**Calculated density and mean nearest-neighbour distance for crystals of space group C2/m**

Table lists 17 crystals of space group C2/m with density and mean nearest-neighbour distance, calculated with PET-OMAD-S in UPET. Note on mean atomic mass: derived from the formula only.

| crystal | density (g/cm³) | mean nearest-neighbour distance (Å) | mean atomic mass (u) |
|---|---|---|---|
| GeSn4PbTe6 | 6.9 | 3.0840 | 126.7 |
| TlBiTeSe | 8.3 | 3.0546 | 155.0 |
| Sn6Te3Se2S | 6.3 | 2.9746 | 107.1 |
| Rb2LuYMg8Sb8 | 4.6 | 2.9041 | 80.2 |
| GeSn | 7.1 | 2.7307 | 95.7 |
| WGeSn | 12.2 | 2.7184 | 125.1 |
| W2Mo5 | 13.0 | 2.7119 | 121.1 |
| VWSi4 | 7.4 | 2.5571 | 57.9 |
| Ge4Sn | 5.4 | 2.4909 | 81.8 |
| Sc3InN4 | 5.5 | 2.2142 | 38.2 |
| ZrTiC2 | 6.0 | 2.2066 | 40.8 |
| Hf4TiN5 | 12.5 | 2.1959 | 83.2 |
| AlGa2Cu3S6 | 4.1 | 2.1893 | 45.8 |
| Sc2AlIn3N6 | 6.6 | 2.1716 | 45.4 |
| Ta2Nb2V3N7 | 9.7 | 2.0655 | 57.0 |
| Sc2GaCu3O6 | 5.1 | 1.8844 | 37.2 |
| In2Ge2O7 | 5.6 | 1.8232 | 44.3 |

Crystals with a larger mean nearest-neighbour distance mostly have a higher mean atomic mass as well. Exception: Sc3InN4 has the larger mean nearest-neighbour distance (2.2142 Å vs 2.0655 Å for Ta2Nb2V3N7), but its mean atomic mass is lower (38.2 u vs 57.0 u). Another exception: the mean nearest-neighbour distance of Rb2LuYMg8Sb8 is larger than that of W2Mo5 (2.9041 Å vs. 2.7119 Å), yet the mean atomic mass of Rb2LuYMg8Sb8 is lower (80.2 u vs. 121.1 u).